Calculated volume per atom and Young's modulus for crystals of three elements

For 15 crystals of three elements we calculated the volume per atom and Young's modulus with SevenNet-l3i5, using SevenNet 0.13.0, and the results are collected in the table below.

| crystal | structure | volume per atom (Å³) | Young's modulus (GPa) |
|---|---|---|---|
| Ta5MoN6 | P-31m | 10.85 | 404 |
| MoTeO6 | P2_1/m | 14.32 | 246 |
| CoNiB2 | P2_1/m | 7.95 | 239 |
| W3SiGe5 | Fmm2 | 15.08 | 219 |
| MgGe2O5 | Cmcm | 11.06 | 190 |
| La2Mn2O7 | Fd-3m | 12.76 | 187 |
| NbV3O8 | Cmmm | 10.98 | 177 |
| Ga3In2N5 | R3m | 13.46 | 174 |
| HfTiSi4 | F222 | 15.12 | 166 |
| MgZn4O5 | Cm | 12.36 | 110 |
| ZrTiS4 | P2_12_12 | 20.96 | 85 |
| In5As4P | Cm | 29.02 | 61 |
| GeSn2C | Cm | 22.15 | 59 |
| Mn2NiSe4 | spinel | 19.01 | 56 |
| Al5Ga3Au4 | P-43m | 19.04 | 35 |

The volume per atom tends to run against the Young's modulus, being smaller for most crystals whose Young's modulus is higher. MoTeO6 and NbV3O8 run against this tendency. Although the Young's modulus of MoTeO6 is higher, 246 GPa as against 177 GPa, its volume per atom (14.32 Å³) is larger than that of NbV3O8 (10.98 Å³). W3SiGe5 and MgZn4O5 also go against the tendency: W3SiGe5 has the higher Young's modulus (219 GPa against 110 GPa), yet its volume per atom is larger than that of MgZn4O5 (15.08 Å³ against 12.36 Å³).